Calculated band gap, electron affinity and ionisation energy for films that contain scandium

Here we report the band gap, electron affinity and ionisation energy for 7 films that contain scandium, all calculated with HSE06 using the unnamed code. We take the crystal structures from relaxations carried out with r2SCAN.

| crystal | crystal structure | film | band gap (eV) | electron affinity (eV) | ionisation energy (eV) |
|---|---|---|---|---|---|
| YSc4N5(100) | C2/m | 18.8 Å | 1.15 | 3.1 | 4.3 |
| ScInN2(11-20) | R-3m | 8.2 Å | 0.91 | 3.4 | 4.3 |
| ScGaCu2O4(11-20) | P-3m1 | 7.7 Å | 2.31 | 2.6 | 4.9 |
| Sc2InN3(10-10) | P-3m1 | 8.4 Å | 0.79 | 3.2 | 4.0 |
| Sc2GaN3(100) | Cmc2_1 | 10.7 Å | 1.89 | 1.6 | 3.5 |
| Sc2BiP(11-20) | P6_3/mmc | 5.7 Å | 0.35 | 4.1 | 4.4 |
| ScInCu2O4(11-20) | P-3m1 | 4.9 Å | 1.63 | 3.2 | 4.9 |

Sc2GaN3(100) shows the smallest electron affinity (1.6 eV), while Sc2BiP(11-20) shows the largest (4.1 eV). The band gap and the electron affinity tend to move in opposite directions: a larger band gap usually comes with a smaller electron affinity. Compare ScInN2(11-20) with Sc2InN3(10-10): ScInN2(11-20) has a larger band gap (0.91 eV against 0.79 eV), and still its electron affinity is larger (3.4 eV against 3.2 eV).